Calculations with HSE06 in the unnamed code supplied the maximum atomic spin moments shown for the 9 crystals that contain chromium in this table. Before these calculations, each structure was relaxed with PBEsol. Unlike the other columns, the mean atomic mass comes from the formula alone and not from the calculations.

```
crystal    structure  max. spin moment of an atom (μB)  mean atomic mass (u)
Mn2CrSe3        C2/m                             4.277                 66.46
HfTi3CrN5       I4mm                             2.368                 44.41
CrInO3          Pnma                             2.443                 42.96
TiCr2S4         C2/m                             2.771                 40.01
Sr2TiCrO6     P4/mmm                             1.788                 37.11
ZrTi3CrN5       I4mm                             2.415                 35.69
ZrTi5CrN7       I4mm                             2.352                 34.33
TiCrCN        P4/mmm                             2.260                 31.47
VCrO3            R3c                             2.344                 30.19
```

Of the crystals in the table, Mn2CrSe3 has the largest maximum atomic spin moment, at 4.277 μB, and Sr2TiCrO6 has the smallest, at 1.788 μB. There is a broad tendency for the maximum atomic spin moment to follow the mean atomic mass, so that a higher mean atomic mass mostly comes with a larger maximum atomic spin moment.

Among the crystals that break the pattern are HfTi3CrN5 and TiCr2S4, where a higher mean atomic mass for HfTi3CrN5 (44.41 u against 40.01 u) goes with a smaller maximum atomic spin moment (2.368 μB against 2.771 μB). The 6 crystals that contain titanium have a mean maximum atomic spin moment of 2.326 μB, while the remaining ones average 3.021 μB.